This report covers 6 films that contain oxygen. For each of them I calculated the electron affinity, minimum direct gap and ionisation energy with revPBE in SIESTA 5.4.2, and the table gives the values. Before these calculations, the structures had been relaxed with r2SCAN.

```
crystal         crystal structure    film  electron affinity (eV)  minimum direct gap (eV)  ionisation energy (eV)
Na3PN2O6(010)                Imm2  10.5 Å                     2.6                      2.5                   4.986
Sc2TaNbO8(001)               Immm   6.8 Å                     3.7                      3.2                   6.657
NbAlO4(010)                  Pbcn  16.9 Å                     3.9                      2.7                   6.493
ZrSO(100)                  P4/nmm  10.7 Å                     4.1                      1.5                   5.594
HfSnO4(110)                I4_1md   7.3 Å                     5.0                      2.4                   7.437
CdSnO3(11-20)                 R-3   8.2 Å                     5.2                      1.3                   6.476
```

Sc2TaNbO8(001) comes out with the largest minimum direct gap in the table, 3.2 eV, while the smallest minimum direct gap, 1.3 eV, belongs to CdSnO3(11-20). I see a general tendency for a larger minimum direct gap to go with a smaller electron affinity. I note an exception in Sc2TaNbO8(001) compared with Na3PN2O6(010): its minimum direct gap is larger (3.2 eV versus 2.5 eV), while its electron affinity is larger (3.7 eV versus 2.6 eV).